# Computed volume per atom, density and shear modulus of crystals that contain oxygen

The following volume per atom, density and shear modulus values were obtained from UPET calculations with PET-OMat-S. The set comprised 9 crystals that contain oxygen.

| crystal | volume per atom (Å³) | density (g/cm³) | shear modulus (GPa) |
|---|---|---|---|
| NbMoO4 (P2_1/c) | 11.4 | 6.1 | 96.69 |
| Ir3WO8 (Immm) | 11.2 | 10.9 | 94.23 |
| Ba2ZrTiO6 (Amm2) | 14.5 | 5.8 | 77.50 |
| Ba2MnWO6 (Fm-3m) | 14.5 | 7.0 | 61.40 |
| MgGaInO4 (Imma) | 12.1 | 5.4 | 60.79 |
| RbYCr2O6 (P4/mmm) | 11.6 | 5.4 | 59.19 |
| HfTi2MoO8 (P2) | 12.8 | 5.4 | 46.76 |
| Gd2O3 (P-4m2) | 16.6 | 7.2 | 42.98 |
| HfV2O6 (C222) | 20.7 | 3.4 | 10.09 |

The upper end of the shear modulus range was 96.69 GPa, for NbMoO4. The lower end was 10.09 GPa, for HfV2O6. In most cases, the crystals with the larger volume per atom showed the lower shear modulus. Ba2ZrTiO6 and RbYCr2O6 went against this trend. Ba2ZrTiO6 had the larger volume per atom of the two (14.5 Å³ against 11.6 Å³), yet its shear modulus was higher: 77.50 GPa against 59.19 GPa. NbMoO4 (11.4 Å³) and RbYCr2O6 (11.6 Å³) were nearly equal in volume per atom. The shear modulus, however, was 96.69 GPa for NbMoO4 and 59.19 GPa for RbYCr2O6.